This entry covers 20 point defects in crystals that contain iridium. Their distance to the site's neighbours and substitution energy come from r2SCAN calculations run in the unnamed code.

| crystal | crystal structure | defect | mean distance to neighbours (Å) | substitution energy (eV) |
|---|---|---|---|---|
| IrGe4 | P3_121 | As-doped, cell of 30 atoms | 2.559 | −0.2 |
| Ga3In5Ir4 | P-43m | Sn-doped, cell of 24 atoms | 2.704 | 0.1 |
| TiIrO4 | Cmmm | Rh-doped, cell of 24 atoms | 1.990 | −0.3 |
| CrIr3 | Cu3Au type | Ti-doped, cell of 32 atoms | 2.715 | −1.8 |
| ThIr | Cmcm | Zn-doped, cell of 24 atoms | 3.061 | 1.6 |
| Al4CoCu2Ir | Cmm2 | Ni-doped, cell of 32 atoms | 2.735 | 0.1 |
| Cr3Co3Ir2 | P-6m2 | Mo-doped, cell of 24 atoms | 2.589 | −0.1 |
| Ir4SiGe3 | R3 | Al-doped, cell of 32 atoms | 2.801 | −0.8 |
| Al4CuIr | R-3m | Pt-doped, cell of 24 atoms | 2.552 | −0.5 |
| Ir | fcc | As-doped, cell of 36 atoms | 2.737 | 1.5 |
| IrSn2 | fluorite | Pt-doped, cell of 24 atoms | 2.793 | −0.7 |
| PaIr3 | P4/mmm | Ru-doped, +2.4% biaxial strain in the (001) plane, cell of 32 atoms | 2.887 | 0.5 |
| Ir3Mo | P6_3/mmc | Co-doped, cell of 24 atoms | 2.696 | 0.7 |
| IrO2 | Pa-3 | In-doped, cell of 24 atoms | 2.134 | −1.5 |
| LaIrGe | I4_1md | Cd-doped, cell of 30 atoms | 2.607 | 1.1 |
| Ti3Ir | Pm-3n | Fe-doped, cell of 32 atoms | 2.758 | 3.0 |
| Ni2PtIrSi4 | Pm | Al-doped, cell of 32 atoms | 2.633 | 1.6 |
| CaIrO3 | Cmcm | N-doped, cell of 30 atoms | 1.907 | 3.0 |
| VIr | P4/mmm | Mo-doped, cell of 32 atoms | 2.693 | 0.5 |
| FeIr4 | I4/m | Zn-doped, cell of 30 atoms | 2.716 | 0.1 |

Al-doped Ir4SiGe3 and Fe-doped Ti3Ir have nearly the same distance to the site's neighbours (2.801 Å and 2.758 Å) but clearly different substitution energies (−0.8 eV and 3.0 eV). Knowing the distance to the site's neighbours of a crystal in this table tells you little about its substitution energy.